## Calculated band gap, volume per atom and density of crystals of space group R3 that contain germanium

For 9 crystals of space group R3 that contain germanium, the band gap, volume per atom and density were calculated with r2SCAN, using the unnamed plane-wave code, and are listed below.

| crystal | band gap (eV) | volume per atom (Å³) | density (g/cm³) |
|---|---|---|---|
| Zn4Si3GeO12 | 3.95 | 8.65 | 5.859 |
| Zn4SiGe3O12 | 2.87 | 9.20 | 6.311 |
| MgZnGe2O6 | 3.81 | 9.78 | 5.616 |
| ZnCdGe2O6 | 2.72 | 10.61 | 6.560 |
| Fe8Si7Ge | 0.31 | 10.85 | 6.852 |
| Co4Si3Ge | 0.00 | 10.88 | 7.487 |
| Ti2ZnGeO6 | 1.63 | 11.06 | 4.951 |
| Fe4SiGe3 | 0.00 | 12.33 | 7.899 |
| Si7Ge | 0.00 | 18.65 | 2.997 |

Si7Ge shows the largest volume per atom in the table, 18.65 Å³. The smallest volume per atom, 8.65 Å³, belongs to Zn4Si3GeO12. Crystals with a larger volume per atom tend to have a smaller band gap. The tendency does not hold for MgZnGe2O6 compared with Zn4SiGe3O12. Although the volume per atom of MgZnGe2O6 is larger, at 9.78 Å³ against 9.20 Å³, its band gap of 3.81 eV is larger than the 2.87 eV of Zn4SiGe3O12. For Co4Si3Ge and Ti2ZnGeO6, the volume per atom nearly coincides (10.88 Å³, 11.06 Å³), while the band gap separates them (0.00 eV, 1.63 eV).